The following table gathers the elastic constant C12 and elastic constant C44 of 19 crystals that contain barium. All values come from calculations with PET-OMat-S, carried out in UPET.

\begin{tabular}{lrr}
\hline
crystal & C12 (GPa) & C44 (GPa) \\
\hline
Ba2VAsO6 (P4/mmm) & 93 & 96.0 \\
Ba2TiNbO6 (P4/mmm) & 97 & 94.2 \\
Ba2FeTeO6 (Fm-3m) & 104 & 71.7 \\
BaFe2SnO6 (P4/mmm) & 134 & 67.3 \\
Ba2MnCoO5 (P4/mmm) & 30 & 59.6 \\
Ba2CaTeO6 (Fm-3m) & 57 & 58.0 \\
BaHfAl2O6 (R3) & 102 & 57.8 \\
Ba2Pd4Si3P (P4mm) & 44 & 54.4 \\
Ba2TaSbO6 (P4/mmm) & 72 & 47.7 \\
BaGa3Cu (I4mm) & 25 & 36.2 \\
BaAlCuH6 (F-43m) & 57 & 35.3 \\
Ba2LaNbO6 (Fm-3m) & 64 & 27.3 \\
BaCaLi2Sb2 (P-3m1) & 14 & 26.0 \\
BaSn2 (P-3m1) & 23 & 23.8 \\
Ba2NaLiSb2 (P-62m) & 24 & 22.5 \\
BaSrIn4Sb4 (P-3m1) & 24 & 18.9 \\
Ba2PI (R-3m) & 12 & 13.2 \\
BaCd2Sb2 (P-3m1) & 21 & 11.0 \\
Cs2Ba3Sr3 (R3m) & 5 & 2.6 \\
\hline
\end{tabular}

The table suggests that the elastic constant C44 generally follows the elastic constant C12: crystals whose elastic constant C12 is higher mostly have an elastic constant C44 that is higher too. Looking closely, Ba2TaSbO6 and Ba2MnCoO5 do not fit the pattern. The elastic constant C12 is 72 GPa for Ba2TaSbO6 and 30 GPa for Ba2MnCoO5, while the elastic constant C44 is 47.7 GPa for Ba2TaSbO6 and 59.6 GPa for Ba2MnCoO5, so the elastic constant C44 of Ba2TaSbO6 is lower.

Another case of this kind is BaFe2SnO6 set beside Ba2VAsO6: the elastic constant C12 of BaFe2SnO6 is higher (134 GPa versus 93 GPa), whereas its elastic constant C44 is lower, 67.3 GPa against 96.0 GPa for Ba2VAsO6. The elastic constant C44 ranges from 2.6 GPa for Cs2Ba3Sr3 up to 96.0 GPa for Ba2VAsO6.